Table of minimum direct gaps for crystals that contain chlorine

The table lists the minimum direct gaps of 7 crystals that contain chlorine, calculated with AM05 in Quantum ESPRESSO 7.5. The crystal structures come from an earlier relaxation with PBE. The mean atomic mass is not a calculated result but follows from the formula.

```
crystal                     mean atomic mass (u)  minimum direct gap (eV)
Rb2NaBiCl6 (P4/mmm)                           62                    1.553
YClO (P4/nmm)                                 47                    5.064
Lu4PClO4 (C2/m)                               83                    0.544
LuClO (P4/nmm)                                75                    4.792
Y4PClO4 (C2/m)                                49                    0.704
CsPbCl3 (cubic perovskite)                    89                    2.152
BiClO (P4/nmm)                                87                    2.927
```

In this table, minimum direct gap and mean atomic mass show no clear relation.